# Summary of density of states near the Fermi level and volume per atom in crystals of three elements

Using VASP with PBE, we computed density of states near the Fermi level and volume per atom for 13 crystals of three elements. The values follow.

```
crystal   structure  DOS within 0.2 eV of the Fermi level (states/eV per atom)  volume per atom (Å³)
TaCrN2         Imm2                                                      0.564                 9.661
Co2CuO3      I4/mmm                                                      1.214                 9.850
WMoN2          Pmm2                                                      0.537                10.300
ZnCuO2           Cm                                                      0.764                12.116
GaCu6Pt      P4/mmm                                                      0.354                12.854
LiAgF3          R3c                                                      0.501                13.207
FeRe3Si4         R3                                                      0.587                13.237
Co2PtSi6     I4/mmm                                                      0.288                13.893
HfZn5Ni      P4/mmm                                                      0.430                15.911
ZrTiGe2        R-3m                                                      0.271                19.015
SrZn2Ge2     I4/mmm                                                      0.244                21.039
AlInTe2        R-3m                                                      0.181                29.245
BaZrTe3    P6_3/mmc                                                      0.393                35.126
```

Where the density of states near the Fermi level is higher, the volume per atom is usually smaller. One case against the tendency is BaZrTe3 versus ZrTiGe2: density of states near the Fermi level 0.393 states/eV per atom against 0.271 states/eV per atom, but volume per atom 35.126 Å³ against 19.015 Å³, so the volume per atom of BaZrTe3 is larger.

Mean density of states near the Fermi level: 0.777 states/eV per atom for the 3 crystals that contain copper, 0.400 states/eV per atom for the others. With 1.214 states/eV per atom, Co2CuO3 tops the table in density of states near the Fermi level. At the bottom is AlInTe2, with 0.181 states/eV per atom.